Using PBEsol as implemented in VASP, we computed the maximum shift of a host atom, gap between filled and empty levels and outward shift of the neighbours of 7 point defects in crystals that contain oxygen. The table below summarizes these values.

| crystal | crystal structure | defect | max. shift of a host atom (Å) | gap between filled and empty levels (eV) | mean outward shift of neighbours (Å) |
|---|---|---|---|---|---|
| ZrHfO4 | I4_1md | Zr-on-Hf antisite, cell of 24 atoms | 0.017 | 3.64 | 0.01 |
| SiO2 | P4_2/mnm | O vacancy, cell of 23 atoms | 0.080 | 3.59 | -0.05 |
| CaLi2SiO4 | I-42m | Ca vacancy, cell of 31 atoms | 0.163 | 0.00 | 0.11 |
| ScAl3O6 | R3 | Al vacancy (site 2 of 3), cell of 39 atoms | 0.265 | 0.00 | 0.20 |
| TiO2 | P4_2/mnm | O vacancy, cell of 23 atoms | 0.394 | 0.00 | 0.33 |
| VGaHg4O8 | F222 | Hg vacancy (site 2 of 2), cell of 27 atoms | 0.465 | 0.00 | 0.41 |
| Li2TaSbO6 | R3 | Sb vacancy, cell of 39 atoms | 0.667 | 0.00 | 0.24 |

The values of the outward shift of the neighbours span from -0.05 Å, found for the O vacancy in SiO2, to 0.41 Å, found for the Hg vacancy in VGaHg4O8. As a rule, though not without exceptions, a larger maximum shift of a host atom goes along with a larger outward shift of the neighbours in this set. The trend does not hold for the O vacancy in SiO2 and the Zr-on-Hf antisite in ZrHfO4. Although the maximum shift of a host atom of the O vacancy in SiO2, 0.080 Å, is larger than that of the Zr-on-Hf antisite in ZrHfO4, 0.017 Å, its outward shift of the neighbours is smaller, at -0.05 Å against 0.01 Å.